## Crystals of space group P3m1 that contain nitrogen and their calculated minimum direct gaps

Listed here are 9 crystals of space group P3m1 that contain nitrogen together with their minimum direct gaps, which were computed with PBE using PySCF. The geometries were taken from an earlier relaxation with PBEsol. The mean atomic mass is fixed by the formula of each crystal and is therefore not a calculated quantity.

| crystal | minimum direct gap (eV) | mean atomic mass (u) |
|---|---|---|
| ScBN2 | 2.0 | 21 |
| Ga3AlN4 | 2.3 | 37 |
| ScInN2 | 1.5 | 47 |
| Ga3InN4 | 0.7 | 48 |
| Y2GaN3 | 1.0 | 48 |
| YGa2InN4 | 0.8 | 50 |
| In3BN4 | 0.2 | 51 |
| GaInN2 | 0.4 | 53 |
| AlIn3N4 | 0.3 | 53 |

The minimum direct gap is largest for Ga3AlN4, at 2.3 eV, and smallest for In3BN4, at 0.2 eV. The mean atomic mass and the minimum direct gap tend to move in opposite directions: where the mean atomic mass is higher, the minimum direct gap is mostly smaller. This is not without exceptions. GaInN2, whose mean atomic mass of 53 u is higher than that of In3BN4 (51 u), has a minimum direct gap of 0.4 eV, which is larger than the 0.2 eV of In3BN4. A mean minimum direct gap of 0.7 eV is found for the 6 crystals that contain indium, against 1.8 eV for all other entries.